**Films with (010) faces, calculated band gap, electron affinity and mean nearest-neighbour distance**

I calculated the band gap, electron affinity and mean nearest-neighbour distance for 7 films with (010) faces with PBEsol, using Quantum ESPRESSO 7.5, and list the results below.

| crystal | crystal structure | film | band gap (eV) | electron affinity (eV) | mean nearest-neighbour distance (Å) |
|---|---|---|---|---|---|
| Sn3PbO8(010) | Cmmm | 6.8 Å | 0.67 | 6.99 | 2.0328 |
| GeSnO4(010) | Cmmm | 13.1 Å | 0.97 | 6.50 | 1.9320 |
| Ga3InP4(010) | Cm | 7.8 Å | 1.18 | 4.16 | 2.3554 |
| TaNbO5(010) | Cm | 5.8 Å | 2.43 | 3.77 | 1.8694 |
| Pb5SeS4(010) | Immm | 8.9 Å | 0.80 | 3.63 | 2.8753 |
| Y2Si2O7(010) | P2_1/c | 10.8 Å | 4.19 | 2.31 | 1.7343 |
| ScGaN2(010) | Pmc2_1 | 17.8 Å | 1.76 | 2.13 | 1.9764 |

Of all entries, Y2Si2O7(010) shows the largest band gap (4.19 eV) and Sn3PbO8(010) the smallest (0.67 eV). As a rule, a larger mean nearest-neighbour distance goes with a smaller band gap here, with some exceptions. Ga3InP4(010) goes against this. Its mean nearest-neighbour distance is larger than that of Sn3PbO8(010) (2.3554 Å against 2.0328 Å), yet its band gap is larger (1.18 eV against 0.67 eV).